# Crystals of three elements: net spin moments per atom

The table lists the net spin moments per atom of 16 crystals of three elements, calculated with r2SCAN+rVV10 in VASP. Relaxation of the structures was done first, with PBE. Unlike the other columns, the mean atomic mass needs no calculation beyond the formula.

```
crystal          structure  mean atomic mass (u)  net moment per atom (μB)
MnAlNi            P6_3/mmc                 46.87                     1.278
LiFeO2                 R3m                 23.70                     1.250
MnCdS2                P3m1                 57.87                     1.250
MnCdTe2               P3m1                105.64                     1.250
MnZnNi2               Pmmm                 59.43                     1.179
YMn2O4              I4_1/a                 37.54                     1.000
FeCoSn2             P6/mmm                 88.05                     0.832
LaFeO3    cubic perovskite                 48.55                     0.807
TiFeO3                 R3c                 30.34                     0.800
Co6WMo               P-6m2                 79.17                     0.445
AlCoAg2            Heusler                 75.41                     0.406
MgRuO3                 R-3                 34.67                     0.400
NbVO4                 Imm2                 34.64                     0.333
Mg7MnAs4             P-42m                 43.73                     0.271
Ga2FeTe4             P-42m                100.81                     0.000
MnCuAs              P4/nmm                 64.47                     0.000
```

Nearly equal net spin moment per atom does not mean nearly equal mean atomic mass. For AlCoAg2 and MgRuO3 the net spin moment per atom is 0.406 μB and 0.400 μB, the mean atomic mass 75.41 u and 34.67 u. Knowing the net spin moment per atom of a crystal in this table says little about its mean atomic mass.